# Fermi velocity and volume per atom, computed for crystals that contain zirconium

Here are 7 crystals that contain zirconium, and for each one we've got the Fermi velocity and volume per atom, computed with PBE using the unnamed code.

| crystal | mean Fermi velocity (×10⁵ m/s) | volume per atom (Å³) |
|---|---|---|
| ZrNbCN (Pmm2) | 2.97 | 12.13 |
| ZrH2 (fluorite) | 2.56 | 9.26 |
| ZrMoN2 (P-3m1) | 3.34 | 11.16 |
| ZrTi2O (Cmmm) | 2.86 | 14.95 |
| ZrNbN2 (P-6m2) | 4.17 | 11.37 |
| ZrAlCN (P4/mmm) | 5.10 | 11.31 |
| ZrVSnC (Pmm2) | 2.63 | 19.00 |

If you try to line up Fermi velocity against volume per atom here, no pattern really shows up. ZrVSnC has the largest volume per atom here, 19.00 Å³. At the other end is ZrH2, with 9.26 Å³. If you split off the 4 crystals that contain nitrogen, their average volume per atom is 11.49 Å³, compared with 14.40 Å³ for the others.